Calculated density and volume per atom for crystals of two elements

The table lists the density and volume per atom of 13 crystals of two elements, calculated with PBE in VASP. One column is not a calculated result: the mean atomic mass, which is fixed by the formula.

```json
[
  {"crystal": "Al2P3", "structure": "Amm2", "density (g/cm³)": 2.6, "mean atomic mass (u)": 29.38, "volume per atom (Å³)": 18.66},
  {"crystal": "Cs4C", "structure": "Pm-3m", "density (g/cm³)": 2.9, "mean atomic mass (u)": 108.73, "volume per atom (Å³)": 63.14},
  {"crystal": "Cs2Cl", "structure": "R-3m", "density (g/cm³)": 2.9, "mean atomic mass (u)": 100.42, "volume per atom (Å³)": 57.04},
  {"crystal": "Si3C2", "structure": "P-3m1", "density (g/cm³)": 3.2, "mean atomic mass (u)": 21.66, "volume per atom (Å³)": 11.20},
  {"crystal": "Cs3C", "structure": "R-3m", "density (g/cm³)": 3.3, "mean atomic mass (u)": 102.69, "volume per atom (Å³)": 52.41},
  {"crystal": "GaB5", "structure": "P6/mmm", "density (g/cm³)": 4.1, "mean atomic mass (u)": 20.63, "volume per atom (Å³)": 8.37},
  {"crystal": "ZrC4", "structure": "I4/m", "density (g/cm³)": 4.7, "mean atomic mass (u)": 27.85, "volume per atom (Å³)": 9.79},
  {"crystal": "GaB", "structure": "CsCl type", "density (g/cm³)": 5.5, "mean atomic mass (u)": 40.27, "volume per atom (Å³)": 12.19},
  {"crystal": "PbTe2", "structure": "I-42d", "density (g/cm³)": 6.5, "mean atomic mass (u)": 154.13, "volume per atom (Å³)": 39.52},
  {"crystal": "RhN", "structure": "zinc blende", "density (g/cm³)": 8.0, "mean atomic mass (u)": 58.46, "volume per atom (Å³)": 12.16},
  {"crystal": "Co2Te", "structure": "antifluorite", "density (g/cm³)": 8.7, "mean atomic mass (u)": 81.82, "volume per atom (Å³)": 15.66},
  {"crystal": "HfB", "structure": "Immm", "density (g/cm³)": 10.6, "mean atomic mass (u)": 94.65, "volume per atom (Å³)": 14.78},
  {"crystal": "Ta5F2", "structure": "Cmmm", "density (g/cm³)": 14.7, "mean atomic mass (u)": 134.68, "volume per atom (Å³)": 15.20}
]
```

For the volume per atom, the extremes are Cs4C at 63.14 Å³ and GaB5 at 8.37 Å³. In most cases, a crystal with a larger volume per atom also has a higher mean atomic mass. Against this tendency, Al2P3 has a larger volume per atom than HfB (18.66 Å³ against 14.78 Å³) and still a lower mean atomic mass (29.38 u against 94.65 u). Splitting the table, the 3 crystals that contain caesium give a mean volume per atom of 57.53 Å³ and the remaining ones 15.75 Å³.